# Computed effective hole masses across crystals that contain hafnium

This table covers 14 crystals that contain hafnium. Their effective hole masses come from r2SCAN calculations run in VASP 6.6.1. The mean atomic mass comes from the chemical formula, not from the calculations.

| crystal | structure | mean atomic mass (u) | hole mass (mₑ) |
|---|---|---|---|
| Hf2TiSiO8 | I-4m2 | 46.74 | 5.27 |
| HfSi2CO8 | P3 | 31.22 | 2.52 |
| HfTi3O8 | Cmmm | 37.51 | 2.27 |
| LuHfAlO5 | Amm2 | 57.55 | 1.85 |
| HfTi2SiO8 | Pm | 35.86 | 1.83 |
| Y2Sc2ZrHfO10 | Cm | 43.59 | 1.79 |
| NaScHf2O6 | Amm2 | 52.09 | 1.74 |
| HfSiGePbO8 | P-1 | 51.20 | 1.70 |
| ZrHfSn2S8 | C2/m | 63.63 | 0.73 |
| ZrHfPb2O6 | P4mm | 78.01 | 0.60 |
| HfPdSi | half-Heusler | 104.33 | 0.47 |
| HfTiPb2O6 | P4/mmm | 73.68 | 0.47 |
| ZrHfSe4 | Pc | 97.60 | 0.31 |
| HfRhAs | half-Heusler | 118.77 | 0.25 |

In most pairs, the crystal with the larger effective hole mass has the lower mean atomic mass. Hf2TiSiO8 and HfTi2SiO8 run against this tendency: Hf2TiSiO8 has the larger effective hole mass (5.27 mₑ against 1.83 mₑ), yet its mean atomic mass is higher, 46.74 u against 35.86 u.

Of the crystals listed, 10 contain oxygen. Their mean effective hole mass is 2.00 mₑ, while that of the others is 0.44 mₑ. At 5.27 mₑ, the effective hole mass of Hf2TiSiO8 is the largest in the set, and at 0.25 mₑ, that of HfRhAs is the smallest.